The volume per atom and minimum direct gap of 14 crystals that contain tellurium are given in the table below. None of these values is measured: each was calculated with optB88-vdW in SIESTA 5.4.2.

```
crystal	volume per atom (Å³)	minimum direct gap (eV)
GeBiSbTe4 (Cm)	33.1	0.3
ScRhTe (half-Heusler)	21.3	0.4
Mg3CdTe4 (P-43m)	34.9	1.9
MgCdTe2 (I-42d)	35.2	1.5
Cd3Te2S (Cm)	32.7	0.2
ScSbTe2Se (R3m)	29.5	0.4
InTeI (P2_1/c)	37.0	0.9
Ge7SnTe8 (Cm)	30.3	0.6
Mg4Te3S (P-4m2)	31.2	2.3
GaIn3Te2S2 (P3m1)	30.8	0.3
Cd4TeSe2S (Pmm2)	30.2	0.4
GeSb4Te7 (P-3m1)	32.7	0.2
Ga4Te2SeS (P3m1)	27.8	0.4
GeTe (rock salt)	28.5	0.5
```

I could not find a clear connection between the volume per atom and the minimum direct gap in these results. The volume per atom is largest for InTeI, at 37.0 Å³, and smallest for ScRhTe, at 21.3 Å³.